The following table gives density and volume per atom for 18 crystals that contain tin. The values were obtained with PET-OMAD-S, as implemented in UPET 0.3.1. Unlike the other columns, the mean atomic mass requires no calculation beyond the formula.

```
crystal           structure  mean atomic mass (u)  density (g/cm³)  volume per atom (Å³)
NaGaSnS4                I-4                 48.52            3.141                25.651
TaSi3SnC3              P3m1                 52.49            6.360                13.706
Si6Ge5Sn                 Cm                 54.20            4.072                22.104
Zr3SnC4               P-43m                 55.05            5.679                16.097
SnGeSiC                Pmm2                 57.86            5.298                18.133
Si2GeSn                Pmma                 61.88            4.312                23.827
Si5Sn3                 P3m1                 62.07            4.158                24.788
Si4GeSn3              P-43m                 67.64            4.421                25.404
Ga4SnSe7                 Pc                 79.20            5.016                26.218
Ge3Sn3TeSe3S2          Amm2                 83.55            5.764                24.071
HfGeSnC                P3m1                 95.46            8.267                19.174
GeSn3                    Cc                107.19            6.247                28.494
Ag2Pd3Sn               C2/m                108.95           11.320                15.982
MgAgAuSn              F-43m                111.96            9.816                18.941
Rb2SnI6               Fm-3m                116.78            4.654                41.666
Ni3Sn2Bi2              C2/m                118.78           10.444                18.885
Sn2Pb          antifluorite                148.21            7.493                32.845
Au3PdSn                P3m1                163.21           14.172                19.123
```

Crystals with a higher mean atomic mass mostly have a higher density as well. Si4GeSn3 does not follow this tendency: its mean atomic mass is higher than that of TaSi3SnC3 (67.64 u compared with 52.49 u), yet its density is lower (4.421 g/cm³ compared with 6.360 g/cm³). Density is mean atomic mass over volume per atom, so the larger volume per atom of Si4GeSn3 (25.404 Å³, against 13.706 Å³ for TaSi3SnC3) makes it the less dense crystal even though its atoms are heavier. The same holds for Rb2SnI6 relative to Ge3Sn3TeSe3S2: the mean atomic mass is higher for Rb2SnI6 (116.78 u vs. 83.55 u), whereas the density is lower (4.654 g/cm³ vs. 5.764 g/cm³). Although its atoms are heavier, Rb2SnI6 is less dense than Ge3Sn3TeSe3S2 because they take up more room, with a volume per atom of 41.666 Å³ against 24.071 Å³. The highest density belongs to Au3PdSn (14.172 g/cm³). The lowest belongs to NaGaSnS4 (3.141 g/cm³). Although the mean atomic mass of GeSn3 (107.19 u) is close to that of Ag2Pd3Sn (108.95 u), their density differs clearly: 6.247 g/cm³ against 11.320 g/cm³. The mean density is 4.770 g/cm³ for the 6 crystals that contain silicon and 7.668 g/cm³ for all others.